The following table holds calculated minimum optical phonon frequency and volume per atom for 6 crystals of space group Fmm2. The calculations used GFN1-xTB and were run in tblite.

| crystal | min. optical phonon at Γ (cm⁻¹) | volume per atom (Å³) |
|---|---|---|
| PtRu7 | 56 | 14.510 |
| AlB4As5 | −330 | 15.916 |
| Si3Sn | 74 | 25.445 |
| BP | −244 | 16.055 |
| AlB6As7 | −226 | 17.834 |
| BN | 635 | 9.285 |

Between volume per atom and minimum optical phonon frequency, the values in the table reveal no clear connection. No crystal here exceeds BN in minimum optical phonon frequency, and none falls below AlB4As5. Where the table shows a negative phonon frequency, the mode is imaginary, and the structure cannot be stable in this form.